Calculated Poisson's ratio, bulk modulus and shear modulus of crystals that contain cadmium

The table below lists the Poisson's ratio, bulk modulus and shear modulus of 7 crystals that contain cadmium, all calculated with rVV10 in Quantum ESPRESSO.

```
crystal,structure,Poisson's ratio,bulk modulus (GPa),shear modulus (GPa)
Li2CdGe,Heusler,0.3097,39.39,17.17
Li2CdSi,Heusler,0.3273,41.13,16.05
CdPbPF,P4/nmm,0.3901,55.68,13.21
MgCdS2,P-4m2,0.3592,56.32,17.51
CdS,zinc blende,0.3732,56.34,15.60
CaCdPF,P4/nmm,0.3212,59.47,24.15
MgCdO2,P4/mmm,0.2943,138.08,65.84
```

Among these crystals, CdPbPF has the highest Poisson's ratio, at 0.3901, while MgCdO2 has the lowest Poisson's ratio, at 0.2943. There is a general tendency for a higher shear modulus to come with a lower Poisson's ratio, with some exceptions. An exception to this trend shows up with MgCdS2 and Li2CdGe. Although MgCdS2 has the higher shear modulus of the two (17.51 GPa against 17.17 GPa), its Poisson's ratio is higher, at 0.3592 against 0.3097.